For 13 point defects in crystals that contain germanium, the table gives the maximum gap near the Fermi level and maximum atomic spin moment obtained from r2SCAN calculations in the unnamed plane-wave code.

```
crystal	crystal structure	defect	max. gap near the Fermi level (eV)	max. spin moment of an atom (μB)
CuGeF6	P-1	Cu vacancy, cell of 31 atoms	4.0	1.2
Ge3N4	P31c	middle pair of B dopants, cell of 28 atoms	2.6	0.3
Mg2HfGeO6	R3	Bi-doped, cell of 40 atoms	2.6	0.2
SiGe3O8	C2/m	Ge vacancy (site 1 of 2), cell of 47 atoms	2.5	0.6
MgZnGe4O10	Amm2	Ge vacancy (site 2 of 2), cell of 47 atoms	1.8	0.9
SiGeSnN4	P2_1/m	16.7% B	1.7	0.4
GeO2	rutile	V-doped, cell of 24 atoms	1.2	0.9
GeSe2	I-42d	I-doped, cell of 48 atoms	1.2	0.1
Ge2Se3S	C2	4.17% As	1.0	0.3
ZrTiGe2O8	Immm	Zr vacancy, cell of 47 atoms	1.0	0.8
SiGe2Sn3N8	Pm	Sn vacancy (site 1 of 3), cell of 27 atoms	0.6	0.7
ZnGeAs2	I-42d	Nb-doped, cell of 40 atoms	0.6	0.7
GeTe	R3m	6.25% Fe	0.4	3.4
```

In this table, the maximum atomic spin moment and the maximum gap near the Fermi level show no clear relation.